**Ionisation energy and band gap of sheets that contain hafnium**

For 11 sheets that contain hafnium, ionisation energy and band gap were calculated with optB88-vdW, using CP2K. The results are tabulated below. All structures were relaxed with PBE+D3(BJ) before these calculations.

<table>
<tr><th>crystal</th><th>form</th><th>ionisation energy (eV)</th><th>band gap (eV)</th></tr>
<tr><td>HfSn2Se6</td><td>single layer</td><td>6.1</td><td>0.3</td></tr>
<tr><td>HfTiS4</td><td>2 layers</td><td>6.4</td><td>0.4</td></tr>
<tr><td>ZrHf3Se8</td><td>2 layers</td><td>5.7</td><td>0.4</td></tr>
<tr><td>Hf2Se3S</td><td>single layer</td><td>5.9</td><td>0.7</td></tr>
<tr><td>Hf3SeS5</td><td>2 layers</td><td>6.3</td><td>1.0</td></tr>
<tr><td>ZrHfS4</td><td>2 layers</td><td>6.8</td><td>1.1</td></tr>
<tr><td>ZrHf2S6</td><td>2 layers</td><td>6.8</td><td>1.1</td></tr>
<tr><td>ZrHfSn2S8</td><td>2 layers</td><td>6.8</td><td>1.2</td></tr>
<tr><td>ZrHfN2Cl2</td><td>single layer</td><td>7.0</td><td>2.1</td></tr>
<tr><td>ZrHf3N4Cl4</td><td>2 layers</td><td>6.9</td><td>2.2</td></tr>
<tr><td>HfBrN</td><td>3 layers</td><td>6.5</td><td>2.3</td></tr>
</table>

A larger band gap generally goes with a higher ionisation energy, though not in every case. An exception: HfBrN has a larger band gap than ZrHfS4 (2.3 eV, 1.1 eV), while its ionisation energy of 6.5 eV is lower than the 6.8 eV of ZrHfS4.